Computed density of states near the Fermi level and maximum atomic spin moment for a set of films that contain manganese

This data set lists the density of states near the Fermi level and maximum atomic spin moment of 9 films that contain manganese, all calculated with PBEsol in FLEUR. The crystal structures used here had already been relaxed with LDA before these calculations were run.

| crystal | crystal structure | film | DOS within 0.2 eV of the Fermi level (states/eV per atom) | max. spin moment of an atom (μB) |
|---|---|---|---|---|
| MnGa(110) | – | 9 Å, Ga at the surface | 0.7 | 2.652 |
| MnZnSe2(001) | – | 10 Å, Zn at the surface | 0.4 | 3.829 |
| MnFeSe2(001) | – | 10 Å, Fe at the surface | 1.1 | 3.518 |
| MnZn2Ni(110) | P4/mmm | 7.4 Å | 0.7 | 3.113 |
| MnSe(001) | – | 10 Å, Mn at the surface | 0.8 | 3.843 |
| Mn5Ga3Sn2(110) | – | 9 Å, Sn at the surface | 0.5 | 2.514 |
| MnFe2Ni(110) | P4/mmm | 3.4 Å | 1.4 | 2.983 |
| Mn5Al2Ga3(110) | – | 9 Å, Al at the surface | 0.6 | 2.520 |
| Mn5Ga3Pt2(110) | – | 9 Å, Pt at the surface | 0.7 | 3.536 |

Of all entries, MnSe(001) has the largest maximum atomic spin moment, at 3.843 μB, while Mn5Ga3Sn2(110) has the smallest maximum atomic spin moment, at 2.514 μB. There is no evident connection between the maximum atomic spin moment and the density of states near the Fermi level of the crystals listed here.